Below are transverse speed of sound, Young's modulus, volume per atom and formation energy of 7 crystals with the rock-salt structure that contain tellurium. None of the values is measured. They were computed in UPET 0.3.1 with PET-MAD-S 1.6.

```
crystal	transverse speed of sound (km/s)	Young's modulus (GPa)	volume per atom (Å³)	formation energy (eV/atom)
GeTe	2.44	90	26.64	-0.0171
ZnTe	2.16	80	23.55	-0.2602
CdTe	1.92	67	28.22	-0.4186
SnTe	1.79	51	32.57	-0.2839
PbTe	1.60	51	35.15	-0.5276
InTe	1.49	40	30.31	-0.4080
HgTe	1.40	51	28.41	-0.0625
```

GeTe has the highest transverse speed of sound in the table: 2.44 km/s. HgTe has the lowest: 1.40 km/s. The trend is positive. A higher transverse speed of sound usually comes with a higher Young's modulus. Compare InTe with HgTe. The transverse speed of sound of InTe is higher, at 1.49 km/s against 1.40 km/s. The Young's modulus of InTe is lower, at 40 GPa against 51 GPa. This breaks the trend. Along GeTe 2.44 km/s, SnTe 1.79 km/s, PbTe 1.60 km/s, one element moves down a group. The transverse speed of sound goes down without a break.